Results for crystals that contain indium: band gaps

Using FLEUR MaX-R8.1, PBE calculations were carried out for 8 crystals that contain indium. The table holds their calculated band gaps. Structure relaxation had been done earlier with r2SCAN. Mean atomic masses were taken from the chemical formulas, not from the calculations.

| crystal | band gap (eV) | mean atomic mass (u) |
|---|---|---|
| InCu2Ag (P-6m2) | 0.000 | 87.45 |
| InCuO2 (P6_3/mmc) | 0.373 | 52.59 |
| In5Ag4Au3 (Cm) | 0.000 | 133.04 |
| Al3InSb4 (P-43m) | 0.869 | 85.35 |
| Al3InAs4 (P-43m) | 1.363 | 61.93 |
| InCu4Bi (P-6m2) | 0.000 | 96.33 |
| InS (Pnnm) | 1.453 | 73.44 |
| AlIn2SbP2 (Imm2) | 0.301 | 73.39 |

The 3 crystals that contain copper had a mean band gap of 0.124 eV. The others had a mean of 0.797 eV. In general, the mean atomic mass was lower where the band gap was larger. An exception appeared between InS and InCuO2. The band gap was 1.453 eV for InS and 0.373 eV for InCuO2, but the mean atomic mass was 73.44 u and 52.59 u, so the mean atomic mass of InS was higher.